Calculated values of shear modulus, entropy at 298 K and heat capacity at 300 K for 9 crystals of three elements follow. Method: PET-OMAD-S, program: UPET 0.3.1.

| crystal | structure | shear modulus (GPa) | entropy at 298 K (J/(K·mol of atoms)) | isobaric heat capacity at 300 K (J/(K·mol of atoms)) |
|---|---|---|---|---|
| Ca3PbTe4 | Pm-3m | 23.2 | 44.40 | 25.00 |
| Al2InAs3 | Imm2 | 30.7 | 32.21 | 22.79 |
| YAuPb | half-Heusler | 33.5 | 44.76 | 24.93 |
| YSc3Sb4 | Pm-3m | 35.3 | 37.30 | 24.18 |
| MgNiBi | half-Heusler | 40.7 | 35.59 | 24.12 |
| Be2TeSe | P-4m2 | 42.5 | 24.55 | 20.40 |
| BaSr3O4 | Pm-3m | 50.2 | 31.59 | 23.53 |
| Ni3IrSi8 | Pm-3m | 57.0 | 21.85 | 21.73 |
| TaWN | P4/nmm | 162.5 | 24.28 | 20.83 |

TaWN has the highest shear modulus in the table, 162.5 GPa, and Ca3PbTe4 the lowest, 23.2 GPa. Crystals with a higher shear modulus mostly have a lower entropy at 298 K. YSc3Sb4 and Al2InAs3 go against this: YSc3Sb4 has the higher shear modulus (35.3 GPa against 30.7 GPa), yet its entropy at 298 K is higher, 37.30 J/(K·mol of atoms) against 32.21 J/(K·mol of atoms).